### Crystals of three elements compared by minimum direct gaps

Here we compare minimum direct gaps for 15 crystals of three elements. The values come from calculations with HSE06@PBE, run in GPAW 26.7.0. The geometry was not relaxed here. That step used PBEsol beforehand. Mean atomic mass needs no calculation. The formula alone gives it.

```
crystal	structure	minimum direct gap (eV)	mean atomic mass (u)
CsPbI3	P4/mbm	1.88	144.2
In2AsP	P-4m2	0.77	83.9
CaCd2As2	P-3m1	1.00	82.9
Al5Sb4As	I-4	2.25	69.7
K3IBr2	I4/mmm	5.01	67.3
Ga5InP6	R3	2.02	54.1
MgTa2O6	Cmmm	4.47	53.6
Na4HgP2	R-3m	1.80	50.6
Ge2SnN4	Pm	2.39	45.7
Zr3Ge3N8	R3	3.53	43.1
Ca6HfO8	Fm-3m	6.13	36.5
SrSO3	P2_1/m	5.90	33.5
AlBP2	R3m	2.37	24.9
MgSiO3	R-3c	5.62	20.1
Li3ClO	Pm-3m	6.49	14.5
```

Compare the two ends. Li3ClO shows the largest minimum direct gap, 6.49 eV. In2AsP shows the smallest minimum direct gap, 0.77 eV. As a rule, a higher mean atomic mass goes with a smaller minimum direct gap. Some crystals may not follow it.

One exception is K3IBr2 compared with AlBP2. The mean atomic mass of K3IBr2 is higher (67.3 u against 24.9 u). Its minimum direct gap, 5.01 eV, is still larger than the 2.37 eV of AlBP2. Another case goes against the trend. Compare Al5Sb4As with Na4HgP2. For mean atomic mass, Al5Sb4As leads with 69.7 u, while Na4HgP2 has 50.6 u. For minimum direct gap, the order does not follow: Al5Sb4As has 2.25 eV, Na4HgP2 has 1.80 eV, so the value for Al5Sb4As is larger. Of the crystals listed, 5 contain oxygen. On average their minimum direct gap is 5.72 eV, against 2.30 eV for the rest.